For 14 crystals that contain oxygen, the band gaps were computed with CP2K using PBE. The values are collected in the table below. Geometries were taken from an earlier relaxation with r2SCAN. The column for mean atomic mass stands apart from the others, being derived from the formula rather than calculated.

<table>
<tr><th>crystal</th><th>mean atomic mass (u)</th><th>band gap (eV)</th></tr>
<tr><td>NbRuO4 (Cmmm)</td><td>43.00</td><td>0.00</td></tr>
<tr><td>Sr3HfNb2O9 (Cmmm)</td><td>51.41</td><td>0.00</td></tr>
<tr><td>ZnCd3O4 (Pmmm)</td><td>58.33</td><td>0.00</td></tr>
<tr><td>Sr2NbPbO6 (P4/mmm)</td><td>57.13</td><td>0.00</td></tr>
<tr><td>W3MoO12 (Amm2)</td><td>52.47</td><td>0.33</td></tr>
<tr><td>K2WOF4 (Cmcm)</td><td>44.25</td><td>0.56</td></tr>
<tr><td>SnO2 (rutile)</td><td>50.24</td><td>0.85</td></tr>
<tr><td>ZrGeO4 (Cmmm)</td><td>37.98</td><td>1.28</td></tr>
<tr><td>TiGeO4 (P-42_1m)</td><td>30.75</td><td>1.45</td></tr>
<tr><td>TaNO (P2_1/c)</td><td>70.32</td><td>1.99</td></tr>
<tr><td>Y2O3 (P2_1/m)</td><td>45.16</td><td>2.82</td></tr>
<tr><td>Zr2NbAlO8 (I-4)</td><td>35.86</td><td>2.98</td></tr>
<tr><td>Ba3Zr2O7 (I4/mmm)</td><td>58.87</td><td>3.23</td></tr>
<tr><td>Zr3HfO8 (P1)</td><td>48.35</td><td>3.77</td></tr>
</table>

No clear relation between band gap and mean atomic mass emerges from this table. Splitting the table, one finds a mean band gap of 2.81 eV among the 4 crystals that contain zirconium and of 0.80 eV among the others.